In the table, 9 point defects in crystals that contain silicon are given with their distance to the site's neighbours and change in volume per atom, which were obtained from PET-OMat-S calculations in UPET 0.3.1.

| crystal | crystal structure | defect | mean distance to neighbours (Å) | change in volume (%) |
|---|---|---|---|---|
| NiPt3Si4 | Pm | 25% Sb | 2.7768 | 9.33 |
| SiGe | Amm2 | Co-doped, −1.2% biaxial strain in the (100) plane, cell of 32 atoms | 2.3064 | −0.10 |
| CoNi2PtSi4 | Pm | 6.25% Ga | 2.5366 | 0.71 |
| Zn2SiGeAs4 | I-4 | Al-doped, cell of 32 atoms | 2.4539 | 0.62 |
| TaSiC2 | P3m1 | 12.5% V | 1.9798 | −1.43 |
| LaMnSi | P4/nmm | 25% In | 2.7080 | 6.10 |
| Si11Ge3 | Cm | Ga-doped, cell of 28 atoms | 2.4184 | 0.30 |
| SiGe2Sn | P3m1 | Sb-doped, cell of 32 atoms | 2.7039 | 2.79 |
| Si7Ge | R3m | Sb-doped, cell of 32 atoms | 2.5702 | 1.37 |

The order by change in volume per atom and the order by distance to the site's neighbours are identical for all crystals in the table. The distance to the site's neighbours of NiPt3Si4 with 25% Sb, 2.7768 Å, is the largest value in the table. At the other end, 1.9798 Å is obtained for TaSiC2 with 12.5% V.